# Table of density, lattice parameter a and band gap for crystals of space group Cmm2 that contain sulfur

Using VASP 6.6.1 with r2SCAN, the density, lattice parameter a and band gap were calculated for 8 crystals of space group Cmm2 that contain sulfur. The table shows the results.

| crystal | density (g/cm³) | a (Å) | band gap (eV) |
|---|---|---|---|
| NiCu3Se2S2 | 5.050 | 7.43 | 0.0 |
| VCu3Se2S2 | 4.679 | 7.62 | 1.0 |
| NbCu3Se2S2 | 4.850 | 7.76 | 1.6 |
| TaCu3Se2S2 | 5.667 | 7.77 | 1.9 |
| TiVW2S8 | 5.376 | 8.17 | 0.0 |
| Ti2VWS8 | 4.321 | 8.20 | 0.0 |
| TaAu3Te2S2 | 7.995 | 8.38 | 0.9 |
| NbAg3Te2S2 | 5.091 | 8.47 | 1.3 |

For VCu3Se2S2 1.0 eV, NbCu3Se2S2 1.6 eV, TaCu3Se2S2 1.9 eV, where a single element moves down its group, the band gap rises every time. For these crystals, the density does not follow the band gap in any clear way. Grouping the crystals helps here: the 3 that contain vanadium have a mean band gap of 0.3 eV, the rest a mean of 1.1 eV.